Using GPAW 26.7.0 with WC, we calculated the minimum direct gaps of 9 crystals that contain yttrium. Here are the numbers. Before these calculations, all structures were relaxed with PBE. Unlike the other columns, the mean atomic mass is simply worked out from the formula. Keep in mind that these calculations say nothing about whether each crystal can actually be made. Some are known only on paper.

| crystal | structure | mean atomic mass (u) | minimum direct gap (eV) |
|---|---|---|---|
| YAlSi2O7 | C2/m | 25.8 | 4.76 |
| La2LuYO6 | P3m1 | 63.8 | 3.48 |
| YInB2N4 | Cm | 35.2 | 0.65 |
| YScGaN3 | P3m1 | 40.9 | 1.76 |
| YGa2InN4 | Cm | 49.9 | 0.76 |
| LaLuY2O6 | P3m1 | 58.8 | 4.03 |
| YAl3N4 | Pm | 28.2 | 2.87 |
| NaYTeSe | R3m | 79.6 | 2.17 |
| Y2ScAsN4 | Pmm2 | 44.2 | 0.42 |

The minimum direct gap and the mean atomic mass appear unrelated in this table, at least in any clear way.